## Computed substitution energy, distance to the site's neighbours and change in volume per atom across point defects in crystals that contain mercury

The table below lists the substitution energy, distance to the site's neighbours and change in volume per atom of 10 point defects in crystals that contain mercury, all calculated with MACE-MPA-0 in MACE.

| crystal | crystal structure | defect | substitution energy (eV) | mean distance to neighbours (Å) | change in volume (%) |
|---|---|---|---|---|---|
| HgTe | P3_121 | V-doped, cell of 24 atoms | 0.4 | 2.744 | -2.831 |
| Cd3HgSeS3 | R3m | Al-doped, cell of 32 atoms | -1.6 | 2.359 | -1.436 |
| Ca3Hg3As2P | P3 | Ge-doped, cell of 27 atoms | 0.4 | 3.072 | -0.873 |
| Hg2TeS | R3m | P-doped, cell of 28 atoms | 0.6 | 2.502 | -0.812 |
| HgPd | P4/mmm | In-doped, cell of 32 atoms | -0.8 | 2.935 | -0.007 |
| Zn2CdHgS4 | P3m1 | Al-doped, cell of 32 atoms | -0.4 | 2.329 | 0.261 |
| Zn2Cd2HgS5 | R3m | Ga-doped, cell of 40 atoms | 0.6 | 2.384 | 0.561 |
| MgHgSe2 | P6_3mc | Br-doped, cell of 32 atoms | -0.3 | 2.965 | 1.420 |
| AlAgHg2S4 | I-42m | Sb-doped, cell of 32 atoms | 1.1 | 2.716 | 1.597 |
| Cd3Hg2Se2S3 | R3m | I-doped, cell of 40 atoms | 0.4 | 3.036 | 2.291 |

The distance to the site's neighbours ranges from 2.329 Å for Al-doped Zn2CdHgS4 up to 3.072 Å for Ge-doped Ca3Hg3As2P. The distance to the site's neighbours and the change in volume per atom do not appear to be related in any clear way for these crystals. Averaged over the 6 crystals that contain sulfur, the distance to the site's neighbours comes to 2.554 Å, compared with 2.929 Å for the rest of the table.

The defect energies are for neutral defects, with atoms exchanged with the pure elements.